We calculate the minimum direct gaps of 15 crystals of space group F-43m with HSE06, using VASP, and collect the results below. We relax all structures with PBE before these calculations. The mean atomic mass column reflects the formula of each crystal, not a computed value.

| crystal | mean atomic mass (u) | minimum direct gap (eV) |
|---|---|---|
| GeSnO4 | 42.6 | 3.7 |
| BaNaTiBiO6 | 51.3 | 2.0 |
| CsRbSnCl6 | 61.1 | 3.9 |
| SrCaZrTiO6 | 36.3 | 4.0 |
| CaZrTiPbO6 | 48.2 | 4.0 |
| SiPbO4 | 49.9 | 2.5 |
| BaBIF4 | 50.1 | 6.2 |
| CsRbHfCl6 | 67.7 | 5.6 |
| CsRbTiCl6 | 53.2 | 3.6 |
| HfSiO4 | 45.1 | 6.3 |
| ZrSiO4 | 30.6 | 6.4 |
| TlClO4 | 50.6 | 6.3 |
| GeCO4 | 24.8 | 4.9 |
| SrBIF4 | 43.0 | 5.9 |
| CaCdCo4O8 | 36.9 | 3.7 |

At 6.4 eV, the minimum direct gap of ZrSiO4 is the largest in the set. BaNaTiBiO6 has the smallest, 2.0 eV. We see no clear trend linking the mean atomic mass to the minimum direct gap in these data. Splitting the table, the 4 crystals that contain titanium give a mean minimum direct gap of 3.4 eV, the remaining ones 5.0 eV.